**Calculated change in volume per atom and distance to the site's neighbours for phosphorus-doped crystals that contain sulfur**

We consider 15 phosphorus-doped crystals that contain sulfur. Their change in volume per atom and distance to the site's neighbours were calculated with VASP 6.6.1 at the PBEsol level and are listed below.

| crystal | crystal structure | defect | change in volume (%) | mean distance to neighbours (Å) |
|---|---|---|---|---|
| Mg2Zn2Se3S | P3m1 | P-doped, cell of 32 atoms | 0.53 | 2.441 |
| Hg4Se3S | P3m1 | P-doped, cell of 32 atoms | -0.47 | 2.457 |
| ScS | rock salt | P-doped, cell of 32 atoms | 0.40 | 2.551 |
| VAg3Se3S | R3m | P-doped, cell of 32 atoms | -0.18 | 2.356 |
| Zn4Be2Se3S3 | Cm | P-doped, cell of 36 atoms | 0.13 | 2.243 |
| CdS | wurtzite | P-doped, cell of 36 atoms | 0.01 | 2.483 |
| Zr4Al2CS | P-3m1 | P-doped, cell of 32 atoms | 2.27 | 2.464 |
| Cu2ZnSnS4 | I-42m | P-doped, cell of 32 atoms | 0.13 | 2.304 |
| RbYSO | Pmm2 | P-doped, cell of 32 atoms | 0.50 | 2.697 |
| Te2S | C2 | P-doped, cell of 24 atoms | -2.97 | 2.105 |
| Tl3AsS3 | R3m | P-doped, +1.6% biaxial strain in the (0001) plane, cell of 28 atoms | -0.85 | 2.123 |
| Na4CaCS | P-6m2 | P-doped, cell of 28 atoms | 0.75 | 2.854 |
| Cu3AsS4 | P-43m | P-doped, cell of 32 atoms | -0.20 | 2.241 |
| MgS | P6_3mc | P-doped, cell of 48 atoms | 0.50 | 2.524 |
| Co9S8 | Fm-3m | P-doped, cell of 34 atoms | -0.11 | 2.212 |

A tendency can be seen in the table: a larger change in volume per atom mostly comes with a larger distance to the site's neighbours. Compare P-doped Zn4Be2Se3S3 with P-doped Hg4Se3S. The change in volume per atom is larger for P-doped Zn4Be2Se3S3 (0.13 %, against -0.47 %), while the distance to the site's neighbours of P-doped Zn4Be2Se3S3 is smaller (2.243 Å, against 2.457 Å). Another case that does not follow the tendency concerns P-doped Zr4Al2CS and P-doped RbYSO. P-doped Zr4Al2CS has the larger change in volume per atom of the two (2.27 % compared with 0.50 %), whereas its distance to the site's neighbours is smaller, at 2.464 Å compared with 2.697 Å for P-doped RbYSO. The distance to the site's neighbours is largest for P-doped Na4CaCS, at 2.854 Å, and smallest for P-doped Te2S, at 2.105 Å.